# Elastic constant C44, density of states at the Fermi level and elastic constant C11 for a set of crystals of two elements

The table below gives the calculated elastic constant C44, density of states at the Fermi level and elastic constant C11 of 6 crystals of two elements, obtained with PBEsol in VASP 6.6.1. The mean atomic mass is not a calculated result but follows from the formula.

```
crystal              mean atomic mass (u)  C44 (GPa)  DOS at the Fermi level (states/eV per atom)  C11 (GPa)
LaMg7 (P4/mmm)                      38.63         38                                         0.53      76.83
MnZn (CsCl type)                    60.16        122                                         0.56     144.06
TiC (P6_3/mmc)                      29.94        146                                         0.26     267.45
FeO (rock salt)                     35.92         34                                         0.58     316.03
HfCo2 (cubic Laves)                 98.79        117                                         1.43     319.61
HfN (NiAs type)                     96.25        137                                         0.27     556.54
```

Crystals with a higher density of states at the Fermi level tend to have a lower elastic constant C44. Compare MnZn and LaMg7: 0.56 states/eV per atom against 0.53 states/eV per atom for the density of states at the Fermi level, but 122 GPa against 38 GPa for the elastic constant C44, so the elastic constant C44 of MnZn is higher despite its higher density of states at the Fermi level. The elastic constant C44 ranges from 34 GPa for FeO to 146 GPa for TiC.